Below are r2SCAN values of effective hole mass and formation energy for 9 crystals of space group Imm2, obtained with VASP 6.6.1.

| crystal | hole mass (mₑ) | formation energy (eV/atom) |
|---|---|---|
| Si7Ge3 | 0.185 | 0.011 |
| Ga3AsP2 | 0.195 | -0.496 |
| Zn2CdHg2S5 | 0.317 | -0.612 |
| Cd4HgTe5 | 0.186 | -0.488 |
| ZnSiO3 | 1.054 | -2.322 |
| MgCd2SeS2 | 0.497 | -1.043 |
| Ga5As3P2 | 0.194 | -0.477 |
| YScBN3 | 1.198 | -0.977 |
| YSc3InN5 | 0.458 | -1.679 |

Crystals with a higher formation energy mostly have a smaller effective hole mass. YScBN3 and YSc3InN5 run against this trend. The formation energy of YScBN3 is higher (-0.977 eV/atom against -1.679 eV/atom), but its effective hole mass is larger (1.198 mₑ against 0.458 mₑ). Among these crystals, Si7Ge3 shows the highest formation energy and ZnSiO3 the lowest, with 0.011 eV/atom and -2.322 eV/atom.